Defect formation energy and maximum shift of a host atom across point defects in crystals that contain carbon

The table below lists defect formation energy and maximum shift of a host atom for 13 point defects in crystals that contain carbon, all calculated with MACE-MPA-0 in MACE 0.3.16.

```
crystal    crystal structure                                                                defect  defect formation energy (eV)  max. shift of a host atom (Å)
Ti2W3CN4                P3m1                      W-on-Ti antisite (site 1 of 2), cell of 40 atoms                           2.3                           0.02
Ta2NbWC4                P3m1                     Nb-on-Ta antisite (site 1 of 2), cell of 32 atoms                           0.2                           0.03
Ti4AlGeC2              P-6m2                     Al-on-Ti antisite (site 1 of 2), cell of 32 atoms                           1.7                           0.03
V5Ga2C3                 R-3m                             V vacancy (site 3 of 3), cell of 39 atoms                           3.4                           0.06
SiC                    I-4m2  C vacancy, −1.2% biaxial strain in the (001) plane, cell of 31 atoms                           2.6                           0.07
GeC                   P6_3mc                                     Cu interstitial, cell of 33 atoms                           3.9                           0.09
ZrHfCN                   R3m                                           C vacancy, cell of 27 atoms                           1.9                           0.09
Zr2Ti2CN3                R3m                            N vacancy (next to 6 Ti), cell of 31 atoms                           2.7                           0.10
ZrTa3C4               P2_1/m                            Ta vacancy (site 2 of 3), cell of 31 atoms                           4.9                           0.11
Nb2CN                   R-3m                                          Nb vacancy, cell of 27 atoms                           2.4                           0.14
Al3InC3                P-6m2                                     Al interstitial, cell of 29 atoms                          -0.4                           0.25
WSiC2                 P6_3mc                                          Si vacancy, cell of 31 atoms                           4.9                           0.25
TiNbC2                P4/mmm                                      O interstitial, cell of 33 atoms                           1.5                           0.29
```

The maximum shift of a host atom runs from 0.02 Å for the W-on-Ti antisite in Ti2W3CN4 up to 0.29 Å for the O interstitial in TiNbC2. We see no clear connection between maximum shift of a host atom and defect formation energy for these crystals.